Computed densities of states near the Fermi level across crystals that contain tungsten

Calculated with PBE in FLEUR, the densities of states near the Fermi level of 12 crystals that contain tungsten are collected in the table below. No calculation is behind the mean atomic mass. It is fixed by the formula.

| crystal | mean atomic mass (u) | DOS within 0.2 eV of the Fermi level (states/eV per atom) |
|---|---|---|
| FeWB8 (C2/m) | 32.6 | 0.11 |
| CrWB8 (C2/m) | 32.2 | 0.12 |
| TiWN2 (P-6m2) | 64.9 | 0.22 |
| HfWN2 (Imm2) | 97.6 | 0.27 |
| NbW2Mo (Pmmm) | 139.1 | 0.43 |
| TaWMo (Cmmm) | 153.6 | 0.47 |
| W2Mo5 (C2/m) | 121.1 | 0.60 |
| WMo6 (C2/m) | 108.5 | 0.62 |
| Co3Ru3WMo (Pm) | 95.0 | 0.74 |
| PtW3 (Cu3Au type) | 186.7 | 0.77 |
| Co2Ru4WMo (P-6m2) | 100.2 | 1.12 |
| Au7W (Im-3m) | 195.3 | 1.33 |

Of all entries, Au7W has the highest density of states near the Fermi level at 1.33 states/eV per atom, while FeWB8 has the lowest at 0.11 states/eV per atom. Mean atomic mass and density of states near the Fermi level tend to rise together here, with some exceptions. Against the tendency, NbW2Mo shows a higher mean atomic mass than Co3Ru3WMo (139.1 u vs. 95.0 u), while its density of states near the Fermi level is lower (0.43 states/eV per atom vs. 0.74 states/eV per atom). Another departure from the trend involves TaWMo and Co2Ru4WMo. Although the mean atomic mass of TaWMo is higher (153.6 u versus 100.2 u), its density of states near the Fermi level of 0.47 states/eV per atom is lower than the value of 1.12 states/eV per atom for Co2Ru4WMo.